**Distance to the site's neighbours, change in volume per atom and substitution energy of point defects in crystals that contain tellurium**

Here we report the distance to the site's neighbours, change in volume per atom and substitution energy for 7 point defects in crystals that contain tellurium, all calculated with PET-OMat-S+D3(BJ) using UPET 0.3.1.

| crystal | crystal structure | defect | mean distance to neighbours (Å) | change in volume (%) | substitution energy (eV) |
|---|---|---|---|---|---|
| CdTe | zinc blende | Gd-doped, cell of 32 atoms | 2.996 | 1.8 | -1.36 |
| ZrGeTe | P4/nmm | Se-doped, cell of 24 atoms | 3.164 | -1.2 | -0.55 |
| Mg2TeSe | P-4m2 | Br-doped, cell of 32 atoms | 2.775 | -0.5 | -0.22 |
| Sb3TeSe2 | P-3m1 | S-doped, cell of 48 atoms | 3.011 | -0.8 | -0.17 |
| BiSb3Te3Se3 | R3m | As-doped, cell of 30 atoms | 2.794 | -1.2 | 0.70 |
| BiSb3Te5Se | R3m | P-doped, cell of 40 atoms | 2.724 | -2.0 | 0.92 |
| BiSbTeSe2 | R3m | P-doped, cell of 35 atoms | 2.959 | -2.0 | 0.99 |

The data show a tendency for the substitution energy to fall as the change in volume per atom rises, so crystals with a larger change in volume per atom mostly show a lower substitution energy. Compare S-doped Sb3TeSe2 with Se-doped ZrGeTe: S-doped Sb3TeSe2 has a larger change in volume per atom (-0.8 % against -1.2 %), and still its substitution energy is higher (-0.17 eV against -0.55 eV). P-doped BiSbTeSe2 has the highest substitution energy in the table, at 0.99 eV, and Gd-doped CdTe has the lowest, at -1.36 eV.

Each defect energy describes a neutral defect whose atoms come from or go to the pure elements.